## The elastic constant C44, elastic constant C12 and Debye temperature of crystals that contain magnesium, as calculated

Listed below are 7 crystals that contain magnesium with their elastic constant C44, elastic constant C12 and Debye temperature. All values were calculated with PBEsol in GPAW 26.7.0.

\begin{tabular}{lrrr}
\hline
crystal & C44 (GPa) & C12 (GPa) & elastic Debye temperature (K) \\
\hline
MgAl4CdO8 (F-43m) & 114.2 & 157.56 & 660 \\
MgRh (CsCl type) & 80.5 & 99.93 & 396 \\
MgCdO2 (P4/mmm) & 73.1 & 96.71 & 501 \\
Mg2Si (antifluorite) & 45.9 & 25.23 & 569 \\
MgAuSn (half-Heusler) & 35.0 & 61.53 & 225 \\
Mg2Pt (antifluorite) & 23.4 & 52.71 & 245 \\
Mg3TeSe2 (I-4m2) & 19.2 & 27.00 & 216 \\
\hline
\end{tabular}

A tendency can be seen for the Debye temperature to be higher where the elastic constant C44 is higher. An exception is seen with MgRh and Mg2Si: MgRh has the higher elastic constant C44 (80.5 GPa against 45.9 GPa), yet its Debye temperature (396 K) is lower than that of Mg2Si (569 K). Of all crystals listed, MgAl4CdO8 has the highest Debye temperature, at 660 K, and Mg3TeSe2 the lowest, at 216 K.